For this table I ran Quantum ESPRESSO 7.5 with PBEsol on 10 films with (100) faces and took their band gap, surface energy and electron affinity from the output.

```
crystal           crystal structure    film  band gap (eV)  surface energy (J/m²)  electron affinity (eV)
GaAlN2(100)                  Pmn2_1   7.9 Å          2.230                   2.14                    3.56
GeSnO4(100)                  Pmn2_1   7.7 Å          0.502                   1.88                    6.16
TaNO(100)                      C2/m  12.4 Å          2.221                   1.05                    4.70
ZrHfO4(100)                    Cmmm  13.7 Å          3.680                   1.02                    3.73
HfO2(100)                  I4_1/amd   4.0 Å          4.307                   0.98                    2.84
Hf4P4C(100)                  I4/mmm   4.5 Å          0.636                   0.89                    3.75
MgCd4Te3Se2(100)              I-4m2   9.0 Å          1.382                   0.31                    3.98
Mg3Br4F2(100)                I4/mmm   3.9 Å          2.629                   0.30                    4.14
TaBiTe4(100)                 Pmn2_1   7.7 Å          0.494                   0.28                    4.33
K5Br2Cl3(100)                  Immm   4.5 Å          4.435                   0.23                    1.51
```

There is a loose tendency for crystals with a larger electron affinity to have a smaller band gap. One case that goes against this is TaNO(100) and Hf4P4C(100): TaNO(100) has the larger electron affinity of the two (4.70 eV against 3.75 eV), yet its band gap of 2.221 eV is larger than the 0.636 eV of Hf4P4C(100). The spread in electron affinity is set by GeSnO4(100), at 6.16 eV, and K5Br2Cl3(100), at 1.51 eV. Although ZrHfO4(100) and Hf4P4C(100) are about level in electron affinity, at 3.73 eV and 3.75 eV, they are well apart in band gap, at 3.680 eV and 0.636 eV.